The table lists the volume per atom and density of 7 crystals of space group R3m that contain phosphorus, calculated with GFN1-xTB in tblite. No calculation is needed for the mean atomic mass, which the formula fixes.

| crystal | mean atomic mass (u) | volume per atom (Å³) | density (g/cm³) |
|---|---|---|---|
| Al8SbAs2P5 | 40.15 | 21.8 | 3.053 |
| Al5SbAsP3 | 42.45 | 22.1 | 3.194 |
| AlGa3SbP5 | 51.28 | 23.1 | 3.688 |
| GaIn2As2P5 | 60.41 | 22.5 | 4.453 |
| AlIn4P4N | 62.42 | 23.8 | 4.360 |
| GaIn3As3P | 83.74 | 26.2 | 5.306 |
| In7Sb2P5 | 85.87 | 28.5 | 5.003 |

Of the crystals listed, GaIn3As3P has the highest density, at 5.306 g/cm³, and Al8SbAs2P5 the lowest, at 3.053 g/cm³. The mean atomic mass and the density mostly rise together across the table. One exception is AlIn4P4N. It has a higher mean atomic mass than GaIn2As2P5, 62.42 u against 60.41 u, but a lower density, 4.360 g/cm³ against 4.453 g/cm³. The 4 crystals that contain indium have a mean density of 4.780 g/cm³. The others average 3.312 g/cm³.

Some of these crystals exist only on paper, and calculations of this kind do not show which of them can be made.